**Crystals of two elements compared by volume per atom and density**

The values in the following table, the volume per atom and density of 12 crystals of two elements, were obtained from RPBE+SOC calculations in VASP. Unlike the other columns, the mean atomic mass is not calculated but taken from the chemical formula.

| crystal | structure | mean atomic mass (u) | volume per atom (Å³) | density (g/cm³) |
|---|---|---|---|---|
| TiC | rock salt | 30 | 10.4 | 4.796 |
| WN | WC type | 99 | 10.5 | 15.582 |
| GaP | zinc blende | 50 | 21.4 | 3.906 |
| VN | WC type | 32 | 8.8 | 6.142 |
| TiAl3 | P4/mmm | 32 | 16.8 | 3.179 |
| Al3Cu | P4/mmm | 36 | 15.4 | 3.894 |
| GaN | zinc blende | 42 | 12.0 | 5.781 |
| Al3Ag | P4/mmm | 47 | 17.1 | 4.573 |
| ZrC | rock salt | 52 | 13.3 | 6.465 |
| NbC | rock salt | 52 | 11.4 | 7.639 |
| TaN | WC type | 97 | 11.1 | 14.573 |
| NbN | WC type | 53 | 11.1 | 8.013 |

Among these crystals, TiAl3 has the lowest density, 3.179 g/cm³, and WN the highest, 15.582 g/cm³. The density and the mean atomic mass largely go together: a higher density usually comes with a higher mean atomic mass. VN and GaP provide a counterexample. The density of VN is higher (6.142 g/cm³ against 3.906 g/cm³), but the mean atomic mass of VN is lower (32 u against 50 u). Density is the mean atomic mass divided by the volume per atom, so a crystal with heavier atoms can still be less dense if each atom takes up enough room. This is the case for GaP, with 21.4 Å³ per atom against 8.8 Å³ for VN. Among the crystals, 5 contain nitrogen. Their density averages 10.018 g/cm³, while that of the others averages 4.922 g/cm³. The density rises step by step along VN 6.142 g/cm³, NbN 8.013 g/cm³, TaN 14.573 g/cm³, where one element is replaced by the next one down its group.